### Crystals of four elements: volume per atom, effective electron mass, formation energy and effective hole mass

Below are 16 crystals of four elements with their volume per atom, effective electron mass, formation energy and effective hole mass. The values come from SCAN calculations in VASP.

```
crystal     structure  volume per atom (Å³)  electron mass (mₑ)  formation energy (eV/atom)  hole mass (mₑ)
Sr6BiSbN2       Fm-3m                  28.2                0.20                      -1.071           0.214
NaGa2AgTe4        I-4                  32.0                0.11                      -0.436           0.257
TaAu3Te2S2       Cmm2                  27.1                0.24                      -0.384           0.309
Y2Sc5AlN8        C222                  11.9                0.26                      -1.945           0.355
NiWPb2O6        Fm-3m                  12.3                2.21                      -1.740           0.682
BaZrAl2O6         R32                  10.8                1.59                      -3.257           1.044
YGa2InN4          I-4                  13.9                0.21                      -0.703           1.312
Y3Al3Ga2N8         Pm                  13.1                0.26                      -1.301           1.494
LuYTa2O8           P2                  12.0                1.83                      -3.584           1.810
LaAl2BiO6       P-3m1                  13.1                0.49                      -2.744           1.930
KAlSiO4          P6_3                  14.3                0.50                      -3.104           1.962
K3NaTe2O6         P-3                  18.1                1.17                      -1.674           2.032
Mg4SiGeO8       F-43m                   9.6                0.38                      -2.881           2.086
KGaSiO4          P6_3                  14.7                0.48                      -2.595           2.550
CaMgCo4S8       F-43m                  17.5                0.51                      -0.863           5.064
SrNbAsO6         P312                  13.6                0.71                      -2.465           5.776
```

There is a general tendency for the formation energy to increase with the volume per atom. The tendency does not hold for KAlSiO4 and Y2Sc5AlN8. Although KAlSiO4 has the larger volume per atom of the two (14.3 Å³, 11.9 Å³), its formation energy of -3.104 eV/atom is lower than the -1.945 eV/atom of Y2Sc5AlN8. Crystals that contain tellurium (3 of them) have an average volume per atom of 25.7 Å³, and the others one of 14.2 Å³.